Each of the 12 crystals that contain sodium in the table was calculated with PET-MAD-S 1.6 in UPET, and the table gives the resulting Poisson's ratio, longitudinal speed of sound and transverse speed of sound.

| crystal | structure | Poisson's ratio | longitudinal speed of sound (km/s) | transverse speed of sound (km/s) |
|---|---|---|---|---|
| Na2HgSnTe2S2 | Fmm2 | 0.39 | 2.9 | 1.234 |
| KNa3Au8 | P3m1 | 0.34 | 3.1 | 1.509 |
| Na2AgAs | Cmcm | 0.25 | 3.5 | 2.024 |
| NaBiSeS | R3m | 0.24 | 3.6 | 2.092 |
| Cs2NaScCl6 | Fm-3m | 0.23 | 3.7 | 2.193 |
| NaGaS2 | I-42d | 0.37 | 4.2 | 1.920 |
| CsRbNaScF6 | P4/nmm | 0.26 | 4.3 | 2.416 |
| NaSc2AgTe2Se2 | P4/mmm | 0.29 | 4.5 | 2.448 |
| NaYS2 | R-3m | 0.22 | 5.4 | 3.255 |
| Na2HF | P4/mmm | 0.18 | 5.8 | 3.608 |
| Na4HF3 | Pm-3m | 0.20 | 5.8 | 3.538 |
| NaMgF3 | cubic perovskite | 0.25 | 7.0 | 4.056 |

On the whole, Poisson's ratio and transverse speed of sound move in opposite directions here: where the Poisson's ratio is higher, the transverse speed of sound is mostly lower. The tendency does not hold for NaSc2AgTe2Se2 and NaBiSeS. Although the Poisson's ratio of NaSc2AgTe2Se2 is higher (0.29 compared with 0.24), its transverse speed of sound of 2.448 km/s is higher than the 2.092 km/s of NaBiSeS. Likewise, NaMgF3 has the higher Poisson's ratio when set against NaYS2, at 0.25 versus 0.22, while its transverse speed of sound, at 4.056 km/s, is higher than the 3.255 km/s of NaYS2. Of all the entries, Na2HgSnTe2S2 reaches the highest Poisson's ratio and Na2HF the lowest, with 0.39 and 0.18 respectively. The mean Poisson's ratio is 0.22 for the 4 crystals that contain fluorine and 0.29 for all other entries.